**Table of surface energy, mean nearest-neighbour distance and work function, films with (110) faces that contain oxygen**

The following table contains the surface energy, mean nearest-neighbour distance and work function of 11 films with (110) faces that contain oxygen. All values are calculated, using r2SCAN in the unnamed code.

```
crystal,crystal structure,film,surface energy (J/m²),mean nearest-neighbour distance (Å),work function (eV)
ZrTi2N2O(110),I4mm,4.4 Å,1.3,2.1003,2.438
NbO(110),Pm-3m,16.8 Å,2.4,2.0821,3.171
Ti4CO(110),I4_1md,7.4 Å,2.8,2.0605,3.326
LaBiTe2O(110),P4/nmm,6.4 Å,0.6,2.6840,3.522
Ba2FeBiO6(110),Fm-3m,11.7 Å,0.8,2.0614,4.755
RuO2(110),Pa-3,6.8 Å,1.9,1.8888,4.953
WO2(110),P4_2/mnm,7.0 Å,1.7,1.9407,5.470
VO2(110),rutile,6.4 Å,0.3,1.8040,5.561
HfO2(110),P4_2/mnm,3.5 Å,2.3,2.0429,5.915
IrO2(110),rutile,6.4 Å,1.7,1.9465,5.993
Ag2O3(110),Fdd2,4.0 Å,1.6,1.9845,6.294
```

Crystals with a larger mean nearest-neighbour distance tend to have a smaller work function. The tendency does not hold for HfO2(110) and RuO2(110). Although the mean nearest-neighbour distance of HfO2(110) is larger (2.0429 Å, compared with 1.8888 Å), its work function of 5.915 eV is larger than the 4.953 eV of RuO2(110). Ag2O3(110) shows the largest work function, 6.294 eV, whereas ZrTi2N2O(110) shows the smallest, 2.438 eV.